Product of resistivity and mean free path and Grüneisen parameter of crystals of the CsCl type

The table below lists the product of resistivity and mean free path and Grüneisen parameter of 14 crystals of the CsCl type, all calculated with PBEsol in VASP.

\begin{tabular}{lrr}
\hline
crystal & resistivity × mean free path (×10⁻¹⁶ Ω m²) & Grüneisen parameter at 300 K \\
\hline
TiMo & 3.6 & 1.842 \\
YTl & 20.3 & 1.930 \\
NbW & 6.6 & 1.690 \\
ZnAu & 8.2 & 3.462 \\
AlNi & 7.2 & 1.922 \\
GaRu & 5.7 & 2.383 \\
TaNb & 4.0 & 1.737 \\
InRh & 12.1 & 2.383 \\
LaHg & 10.1 & 1.478 \\
ZrRu & 15.8 & 1.645 \\
KBa & 25.5 & 1.014 \\
SrHg & 14.6 & 1.702 \\
AlIr & 23.3 & 2.067 \\
CaPd & 16.3 & 1.795 \\
\hline
\end{tabular}

Sorting the crystals by product of resistivity and mean free path leaves the Grüneisen parameter scattered, so within this table the two are not clearly related. The product of resistivity and mean free path ranges from 3.6 ×10⁻¹⁶ Ω m² for TiMo up to 25.5 ×10⁻¹⁶ Ω m² for KBa.